### Calculated shear modulus, density, bulk modulus and volume per atom for crystals of three elements

The shear modulus, density, bulk modulus and volume per atom tabulated here were calculated for 10 crystals of three elements. The calculations used SevenNet-l3i5 and were run in SevenNet.

<table>
<tr><th>crystal</th><th>shear modulus (GPa)</th><th>density (g/cm³)</th><th>bulk modulus (GPa)</th><th>volume per atom (Å³)</th></tr>
<tr><td>Mg4MnS5 (P3m1)</td><td>18.2</td><td>2.3</td><td>57.0</td><td>22.811</td></tr>
<tr><td>Y3AlF12 (Im-3m)</td><td>30.4</td><td>2.9</td><td>81.2</td><td>18.901</td></tr>
<tr><td>Si3SnC2 (P321)</td><td>51.7</td><td>4.2</td><td>114.7</td><td>14.916</td></tr>
<tr><td>Ti3Co2Si3 (Cmcm)</td><td>68.6</td><td>5.3</td><td>168.9</td><td>13.583</td></tr>
<tr><td>BaYAs (I4/mmm)</td><td>22.3</td><td>5.7</td><td>49.7</td><td>29.262</td></tr>
<tr><td>Nb8Ag2O21 (C2/m)</td><td>54.8</td><td>5.8</td><td>195.1</td><td>11.906</td></tr>
<tr><td>VCoB2 (I-4m2)</td><td>125.9</td><td>6.4</td><td>255.1</td><td>8.477</td></tr>
<tr><td>TaRuO4 (Cmmm)</td><td>75.6</td><td>8.4</td><td>251.2</td><td>11.419</td></tr>
<tr><td>PdPtTe2 (P-3m1)</td><td>11.5</td><td>10.3</td><td>100.4</td><td>22.338</td></tr>
<tr><td>Ta2AlRu3 (P4/mmm)</td><td>30.7</td><td>12.6</td><td>252.8</td><td>15.247</td></tr>
</table>

There is a general tendency for the shear modulus to be lower where the volume per atom is larger, although the pattern is not strict. BaYAs and PdPtTe2 illustrate an exception: the volume per atom of BaYAs (29.262 Å³) is larger than that of PdPtTe2 (22.338 Å³), but the shear modulus of BaYAs (22.3 GPa) is higher than that of PdPtTe2 (11.5 GPa). The volume per atom ranges from 8.477 Å³ for VCoB2 up to 29.262 Å³ for BaYAs.